Crystals of space group R3m that contain sulfur compared by lattice parameter a and formation energy

The table below lists the calculated lattice parameter a and formation energy of 15 crystals of space group R3m that contain sulfur. All values were obtained with SevenNet-0+D3(BJ) in SevenNet 0.13.0. Not every crystal considered here is necessarily one that can be made. The calculations do not decide this, and some of the structures exist only on paper.

```
crystal	a (Å)	formation energy (eV/atom)
Zn5Cd2Te6S	4.31	-0.41
Mg2Zn5Te6S	4.30	-0.54
Zn5Pb2Te6S	4.27	-0.37
Bi3SbTe3S3	4.20	-0.31
Sb2Te2S	4.14	-0.18
InSbTe2S	4.08	-0.33
MnCdS2	4.04	-0.66
SbAsTe2S	4.02	-0.14
Bi3SbS6	4.01	-0.44
In4TeSeS2	4.00	-0.47
Zn2Cd2SeS3	3.99	-0.70
Ga4TeSeS2	3.74	-0.54
Al4TeSeS2	3.69	-0.64
Al2SeS	3.60	-0.78
WS2	3.15	-1.01
```

The formation energy ranges from -1.01 eV/atom for WS2 to -0.14 eV/atom for SbAsTe2S. When the crystals are compared pairwise, the one with the larger lattice parameter a mostly has the higher formation energy too.

Against this trend, Mg2Zn5Te6S has a larger lattice parameter a than SbAsTe2S (4.30 Å versus 4.02 Å), and still the formation energy of Mg2Zn5Te6S is lower: -0.54 eV/atom against -0.14 eV/atom. The comparison of Zn5Cd2Te6S with Sb2Te2S also runs against the tendency. Although the lattice parameter a of Zn5Cd2Te6S is larger (4.31 Å against 4.14 Å), its formation energy of -0.41 eV/atom is lower than the -0.18 eV/atom found for Sb2Te2S. A similar lattice parameter a does not imply a similar formation energy here. For MnCdS2 the lattice parameter a is 4.04 Å and the formation energy -0.66 eV/atom, for SbAsTe2S the lattice parameter a is 4.02 Å and the formation energy -0.14 eV/atom. For Al4TeSeS2 -0.64 eV/atom, Ga4TeSeS2 -0.54 eV/atom, In4TeSeS2 -0.47 eV/atom, where a single element is exchanged for heavier members of its group, each step raises the formation energy.